This table gathers calculated mean nearest-neighbour distances for 11 crystals that contain magnesium. The calculations were done in the chgnet package with CHGNet 0.3.0. The mean atomic mass in the table is not a result of the calculations. It follows directly from the formula.

| crystal | structure | mean atomic mass (u) | mean nearest-neighbour distance (Å) |
|---|---|---|---|
| MgCd | P3m1 | 68.4 | 3.068 |
| Mg2ZnCd4HgTe8 | Imm2 | 111.6 | 2.793 |
| MgS | rock salt | 28.2 | 2.614 |
| MgSe | wurtzite | 51.6 | 2.601 |
| MgSi2 | R-3m | 26.8 | 2.545 |
| MgCu2SnS4 | I-4 | 49.8 | 2.351 |
| MgSnO3 | R-3 | 38.2 | 2.063 |
| MgCrO3 | cubic perovskite | 24.9 | 2.038 |
| MgSiN2 | R-3m | 20.1 | 1.997 |
| MgSiN2 | Pna2_1 | 20.1 | 1.841 |
| Li2MgPbP2O8 | P-3 | 31.1 | 1.746 |

The largest mean nearest-neighbour distance belongs to MgCd (3.068 Å). The smallest mean nearest-neighbour distance belongs to Li2MgPbP2O8 (1.746 Å). On the whole, the mean nearest-neighbour distance goes up with the mean atomic mass: where the mean atomic mass is higher, the mean nearest-neighbour distance tends to be larger too. MgCu2SnS4 and MgS go against this. Although MgCu2SnS4 has the higher mean atomic mass of the two, 49.8 u against 28.2 u, its mean nearest-neighbour distance is smaller, 2.351 Å against 2.614 Å. The tendency does not hold for Li2MgPbP2O8 and MgCrO3 either. The mean atomic mass is higher for Li2MgPbP2O8 (31.1 u) than for MgCrO3 (24.9 u), but the mean nearest-neighbour distance of Li2MgPbP2O8 is smaller, 1.746 Å as opposed to 2.038 Å.